Maximum atomic spin moment, maximum shift of a host atom and maximum gap near the Fermi level for point defects in crystals that contain oxygen

The table lists maximum atomic spin moment, maximum shift of a host atom and maximum gap near the Fermi level for 11 point defects in crystals that contain oxygen, calculated with PBE in VASP 6.6.1.

<table>
<tr><th>crystal</th><th>crystal structure</th><th>defect</th><th>max. spin moment of an atom (μB)</th><th>max. shift of a host atom (Å)</th><th>max. gap near the Fermi level (eV)</th></tr>
<tr><td>GaInCdO4</td><td>Imma</td><td>Cd-on-In antisite, cell of 28 atoms</td><td>0.1</td><td>0.08</td><td>0.645</td></tr>
<tr><td>Mg2PbS3O12</td><td>P6_3/m</td><td>H interstitial, cell of 37 atoms</td><td>0.4</td><td>0.16</td><td>3.198</td></tr>
<tr><td>Zr2HfTiO8</td><td>I-42m</td><td>H interstitial, cell of 25 atoms</td><td>0.5</td><td>0.35</td><td>3.288</td></tr>
<tr><td>Li5SbO5</td><td>C2/m</td><td>Li vacancy (site 2 of 3), cell of 32 atoms</td><td>0.1</td><td>0.18</td><td>2.875</td></tr>
<tr><td>SiO2</td><td>P6_322</td><td>Si vacancy, cell of 35 atoms</td><td>0.8</td><td>0.22</td><td>4.396</td></tr>
<tr><td>LiNbMnO4</td><td>P4_322</td><td>Mn vacancy, cell of 27 atoms</td><td>4.3</td><td>0.57</td><td>0.695</td></tr>
<tr><td>BAsO4</td><td>I-4</td><td>B vacancy, cell of 29 atoms</td><td>0.4</td><td>0.73</td><td>1.458</td></tr>
<tr><td>MgBe3O4</td><td>Cm</td><td>Be vacancy (site 1 of 3), cell of 31 atoms</td><td>0.4</td><td>0.35</td><td>4.561</td></tr>
<tr><td>Ca2PbO4</td><td>Pbam</td><td>Ca vacancy, cell of 27 atoms</td><td>0.2</td><td>0.31</td><td>1.378</td></tr>
<tr><td>MgO</td><td>P6_3/mmc</td><td>Mg vacancy, cell of 31 atoms</td><td>0.3</td><td>0.15</td><td>3.426</td></tr>
<tr><td>Na5CoSO2</td><td>P4/mmm</td><td>B interstitial, cell of 37 atoms</td><td>1.8</td><td>1.54</td><td>0.685</td></tr>
</table>

Crystals with a larger maximum atomic spin moment mostly have a larger maximum shift of a host atom as well. Against the tendency: maximum atomic spin moment 0.4 μB for the H interstitial in Mg2PbS3O12 and 0.2 μB for the Ca vacancy in Ca2PbO4, maximum shift of a host atom 0.16 Å and 0.31 Å. The maximum shift of a host atom of the H interstitial in Mg2PbS3O12 is thus smaller despite its larger maximum atomic spin moment. Maximum shift of a host atom ranges from 0.08 Å for the Cd-on-In antisite in GaInCdO4 to 1.54 Å for the B interstitial in Na5CoSO2.